**Table of crystals of space group P-3m1 with minimum direct gaps**

For 12 crystals of space group P-3m1 I ran G0W0@PBE calculations in VASP. The table gives the resulting minimum direct gaps. All structures had been relaxed with PBEsol first. The mean atomic mass column comes straight from the formula.

```
crystal    minimum direct gap (eV)  mean atomic mass (u)
Cs3BrCl2                     7.189                  91.6
CaCd2As2                     0.813                  82.9
KAgBr2                       4.041                  76.7
Rb3BrCl2                     7.228                  67.9
BaMg2As2                     2.274                  67.2
CaMg2Sb2                     2.031                  66.4
K2PtC2                       1.386                  59.5
K3BrCl2                      7.398                  44.7
MgZnCdO3                     2.249                  41.7
Na3BrCl2                     7.053                  36.6
Li2ZrN2                      3.307                  26.6
Li2AlRhO4                    2.480                  26.0
```

There is no obvious link between the minimum direct gap and the mean atomic mass in these data. I split the table: 4 crystals contain chlorine, with a mean minimum direct gap of 7.217 eV. The rest have a mean of 2.323 eV.